Below, the ionisation energy, electron affinity, surface energy relative to the bulk and H2 and band gap are listed for 8 films that contain tin. These values were obtained from calculations with r2SCAN in VASP.

| crystal | crystal structure | film | ionisation energy (eV) | electron affinity (eV) | surface energy against bulk and H2 (J/m²) | band gap (eV) |
|---|---|---|---|---|---|---|
| Si4GeSn(010) | Imm2 | 18.0 Å, H-capped | 4.217 | 3.6 | 0.152 | 0.596 |
| Si2Sn(100) | I-4m2 | 8.2 Å, H-capped | 4.616 | 3.6 | 0.204 | 1.001 |
| SiGe2Sn(110) | I-42d | 8.4 Å, H-capped | 4.669 | 3.3 | 0.340 | 1.397 |
| SiGeSn2(11-20) | P3m1 | 8.4 Å, H-capped | 4.681 | 3.5 | 0.103 | 1.164 |
| Si3Ge2Sn(11-20) | P3m1 | 8.1 Å, H-capped | 4.730 | 3.3 | 0.173 | 1.438 |
| Si2Ge3Sn(100) | I-4m2 | 4.1 Å, H-capped | 4.792 | 3.1 | 0.264 | 1.662 |
| Si3GeSn2(11-20) | P3m1 | 6.1 Å, H-capped | 4.917 | 3.3 | 0.046 | 1.600 |
| SiSn(11-20) | wurtzite | 6.3 Å, H-capped | 5.204 | 3.0 | 0.303 | 2.236 |

Of all crystals listed, SiSn(11-20) has the largest band gap, at 2.236 eV, and Si4GeSn(010) the smallest, at 0.596 eV. A tendency can be seen for the band gap to be smaller where the electron affinity is larger.